### Crystals of space group P4/mmm that contain nitrogen: lattice parameter c, band gap and formation energy

For 6 crystals of space group P4/mmm that contain nitrogen, the lattice parameter c, band gap and formation energy were calculated with PW91 using GPAW, and the results are collected below. The mean atomic mass in the table is not a calculated result. It follows directly from the formula.

| crystal | c (Å) | band gap (eV) | mean atomic mass (u) | formation energy (eV/atom) |
|---|---|---|---|---|
| ScInN2 | 4.643 | 0.440 | 47 | -0.76 |
| YAlN2 | 4.580 | 0.382 | 36 | -1.06 |
| InAlN2 | 4.442 | 1.128 | 42 | -0.19 |
| ScGaN2 | 4.435 | 0.000 | 36 | -0.91 |
| ScAlN2 | 4.340 | 0.755 | 25 | -1.43 |
| GaAlN2 | 4.193 | 0.947 | 31 | -0.59 |

Of all the crystals listed, ScInN2 comes out with the largest lattice parameter c (4.643 Å), while GaAlN2 has the smallest (4.193 Å). A larger lattice parameter c tends to come with a higher mean atomic mass in this table. It does not hold for YAlN2 and InAlN2. Here the crystal with the larger lattice parameter c, YAlN2 (4.580 Å against 4.442 Å), is also the one whose mean atomic mass is lower (36 u against 42 u). In the series ScAlN2 4.340 Å, ScGaN2 4.435 Å, ScInN2 4.643 Å, only one element changes, moving down its group, and the lattice parameter c goes up at every step.